Calculated values of the substitution energy, maximum gap near the Fermi level, distance to the site's neighbours and change in volume per atom are reported here for 14 point defects in crystals that contain oxygen. All calculations used PBEsol as implemented in the unnamed plane-wave code.

| crystal | crystal structure | defect | substitution energy (eV) | max. gap near the Fermi level (eV) | mean distance to neighbours (Å) | change in volume (%) |
|---|---|---|---|---|---|---|
| Al2O3 | R3m | Pb-doped, cell of 35 atoms | 6.4 | 2.05 | 2.29 | 4.2 |
| MgO2 | Pa-3 | Te-doped, cell of 48 atoms | 8.1 | 0.85 | 2.18 | 3.4 |
| BaNi2As2O8 | R-3 | In-doped, cell of 52 atoms | −0.7 | 0.92 | 2.15 | 1.7 |
| YNbGe2O8 | I-4 | In-doped, cell of 24 atoms | 1.9 | 2.93 | 2.13 | 5.5 |
| SrTiO3 | I4/mcm | Te-doped, cell of 40 atoms | 8.0 | 0.91 | 2.10 | 3.1 |
| Mg3ZnO4 | Pm-3m | Ga-doped, cell of 32 atoms | 4.2 | 1.76 | 2.10 | 2.1 |
| LuVO4 | I4_1/amd | S-doped, cell of 36 atoms | 3.9 | 2.17 | 2.05 | 2.8 |
| ScAlGa2O6 | R3 | Ge-doped, cell of 40 atoms | 5.5 | 3.30 | 2.01 | 2.2 |
| YCuO2 | R-3m | P-doped, cell of 52 atoms | 5.9 | 1.82 | 2.00 | 1.5 |
| MgZn6CdO8 | Cm | N-doped, cell of 32 atoms | 4.7 | 0.55 | 1.98 | 0.0 |
| Sr2NbAlO6 | Fm-3m | Ga-doped, cell of 40 atoms | 3.2 | 3.17 | 1.96 | 0.9 |
| K3NaSe2O8 | P-3m1 | Nb-doped, cell of 42 atoms | −3.4 | 3.69 | 1.84 | 2.2 |
| Zn3Al2SnO8 | Cm | Si-doped, cell of 28 atoms | 2.1 | 1.39 | 1.76 | 0.5 |
| ScGaSiGeO7 | P1 | B-doped, cell of 44 atoms | 0.5 | 3.34 | 1.48 | −2.8 |

The largest change in volume per atom in the table belongs to In-doped YNbGe2O8 (5.5 %). The smallest belongs to B-doped ScGaSiGeO7 (−2.8 %). As a rule, though not without exception, the crystals with a larger distance to the site's neighbours also show a larger change in volume per atom. In-doped BaNi2As2O8 and S-doped LuVO4 run against this tendency. The distance to the site's neighbours of In-doped BaNi2As2O8 is larger (2.15 Å against 2.05 Å), yet its change in volume per atom is smaller (1.7 % against 2.8 %). Although their distance to the site's neighbours is almost equal, at 2.15 Å for In-doped BaNi2As2O8 and 2.13 Å for In-doped YNbGe2O8, the two differ markedly in change in volume per atom: 1.7 % against 5.5 %.

The defect energies refer to neutral defects and to atoms exchanged with the pure elements.